**Calculated mean nearest-neighbour distance and effective electron mass for crystals that contain oxygen**

Below are 8 crystals that contain oxygen with their mean nearest-neighbour distance and effective electron mass. Each value was calculated in SIESTA with WC.

```
crystal     structure  mean nearest-neighbour distance (Å)  electron mass (mₑ)
Ba2ZnWO6        Fm-3m                                2.139                1.41
InAsO4         I4_1/a                                1.826                0.17
LaLuO3           P3m1                                2.273                1.15
Zr2HfTiSO7         C2                                2.036                0.86
Sr2Br2O          Cmmm                                2.754                0.59
LaAl2BiO6         R32                                2.016                0.30
Si3Se2O4           C2                                1.778                0.57
Zn2Al3InO8       R-3m                                1.955                0.29
```

Crystals with a larger mean nearest-neighbour distance mostly have a larger effective electron mass as well. There are exceptions. Compare Sr2Br2O and Ba2ZnWO6. Sr2Br2O has the larger mean nearest-neighbour distance, 2.754 Å against 2.139 Å. But its effective electron mass is smaller, 0.59 mₑ against 1.41 mₑ. The calculations cannot tell whether each crystal can be made. Some of them are known only from calculations.